Computed effective hole mass, elastic constant C11 and elastic constant C12 for crystals with the Heusler structure

Below are 6 crystals with the Heusler structure. For each one the table gives the effective hole mass, elastic constant C11 and elastic constant C12, as calculated with r2SCAN in GPAW 26.7.0.

| crystal | hole mass (mₑ) | C11 (GPa) | C12 (GPa) |
|---|---|---|---|
| CsNa2P | 0.37 | 49.6 | 10.91 |
| CsNa2As | 0.30 | 45.8 | 9.72 |
| NaLi2As | 0.32 | 66.4 | 22.00 |
| CsNa2Sb | 0.29 | 40.7 | 8.38 |
| NaLi2P | 0.40 | 75.5 | 23.46 |
| CsNa2Bi | 0.18 | 35.9 | 7.51 |

Of all entries, NaLi2P has the largest effective hole mass at 0.40 mₑ, and CsNa2Bi has the smallest effective hole mass at 0.18 mₑ. A larger effective hole mass mostly comes with a higher elastic constant C11 in this table, though not in every case.

Counterexample: CsNa2P, effective hole mass 0.37 mₑ, elastic constant C11 49.6 GPa, against NaLi2As, effective hole mass 0.32 mₑ, elastic constant C11 66.4 GPa. The effective hole mass is larger for CsNa2P, the elastic constant C11 lower. In the series CsNa2P 0.37 mₑ, CsNa2As 0.30 mₑ, CsNa2Sb 0.29 mₑ, CsNa2Bi 0.18 mₑ, only one element changes, moving down its group, and the effective hole mass falls at every step.